# A table of films that contain germanium with their ionisation energy and band gap

The table below listed the ionisation energy and band gap of 14 films that contain germanium, all calculated with HSE06@PBE in GPAW. The structures used here had first been relaxed with a different method, PBEsol.

```
crystal,crystal structure,film,ionisation energy (eV),band gap (eV)
Ge5Te4S(010),Cm,4.1 Å,4.72,0.91
Si2Ge(010),Imma,"17.5 Å, H-capped",4.74,1.29
Ge2SnTe2Se(11-20),P3m1,8.4 Å,4.74,0.86
GeSnTeS(11-20),R3m,8.3 Å,4.85,1.08
Si5Ge2C3(100),C2,15.3 Å,4.94,0.87
GeSnN2(010),Ima2,7.7 Å,5.05,2.01
SiGe2(11-20),P3m1,"4.0 Å, H-capped",5.36,2.80
ZnTl2GeSe4(100),I-42m,7.9 Å,6.16,1.35
Ge2N2O(110),Cmc2_1,14.8 Å,7.54,3.42
Si2GeN4(100),P2_1/m,13.5 Å,7.76,2.68
Hf3Ge2O10(001),–,"8 Å, Ge at the surface",8.32,4.33
Si3GeO8(001),Immm,9.1 Å,8.83,4.09
HfGeO4(010),P2_1/m,3.9 Å,9.03,6.30
SiGeO4(100),Cmmm,9.1 Å,9.19,4.52
```

Of all entries, SiGeO4(100) had the highest ionisation energy (9.19 eV) and Ge5Te4S(010) the lowest ionisation energy (4.72 eV). Crystals with a higher ionisation energy mostly had a larger band gap as well, though the tendency was not strict. This did not hold for Si5Ge2C3(100) and Si2Ge(010). Although the ionisation energy was higher for Si5Ge2C3(100) (4.94 eV) than for Si2Ge(010) (4.74 eV), the band gap of Si5Ge2C3(100) (0.87 eV) was smaller than that of Si2Ge(010) (1.29 eV).